For 7 crystals of space group P4/nmm we calculated the density, mean nearest-neighbour distance, transverse speed of sound and bulk modulus with PET-OMAD-S, using UPET 0.3.1. The results are collected in the table below.

```
crystal  density (g/cm³)  mean nearest-neighbour distance (Å)  transverse speed of sound (km/s)  bulk modulus (GPa)
VWN                 12.7                               2.1043                              3.26                 303
MoSiAs               7.3                               2.5549                              3.03                 161
YInN2                7.1                               2.2743                              3.79                 160
WMoO6                5.6                               1.8160                              3.80                 141
TaNbAl6              5.8                               2.7054                              3.82                 119
SrBrF                4.9                               2.7244                              2.16                  43
CsCdSb               5.8                               3.2113                              1.41                  18
```

The bulk modulus spans a range from 18 GPa for CsCdSb up to 303 GPa for VWN. In most rows, a higher density is paired with a higher bulk modulus. Treat this as a tendency, not a rule. A counterexample: CsCdSb (density 5.8 g/cm³, bulk modulus 18 GPa) and WMoO6 (density 5.6 g/cm³, bulk modulus 141 GPa). The density of CsCdSb is higher, yet its bulk modulus is lower.